**Computed Young's modulus, elastic constant C13 and density for crystals that contain indium**

The 11 crystals that contain indium in the table below were calculated with GFN1-xTB in tblite, and for each we give the Young's modulus, elastic constant C13 and density.

```
crystal            Young's modulus (GPa)  C13 (GPa)  density (g/cm³)
Ga3InAsP3 (P3m1)                      89         37             4.37
Ga5In3P8 (P3m1)                       87         40             4.13
In5As3P2 (R3m)                        48         42             5.22
In7As6P (R3)                          38         42             5.47
GaIn2AsP2 (P3m1)                      60         43             4.81
GaIn4As2P3 (R3m)                      58         44             4.94
Ga2In5As3P4 (R3m)                     56         44             4.94
Ga4InAs5 (I-4)                        70         47             5.27
Ga2InAs3 (I-4m2)                      62         50             5.40
Ga3InO6 (R3)                          61         72             6.30
ScGa6InN8 (P-42m)                    115         81             5.61
```

Looking at the elastic constant C13, the largest value belongs to ScGa6InN8 (81 GPa) and the smallest to Ga3InAsP3 (37 GPa). Crystals with a higher density mostly show a higher elastic constant C13 too, although not every pair need follow this. In7As6P and GaIn4As2P3 run against this pattern. In7As6P has the higher density (5.47 g/cm³ vs. 4.94 g/cm³), and still its elastic constant C13, 42 GPa, is lower than the 44 GPa found for GaIn4As2P3. The mean elastic constant C13 is 42 GPa among the 7 entries that contain phosphorus and 62 GPa among those that do not.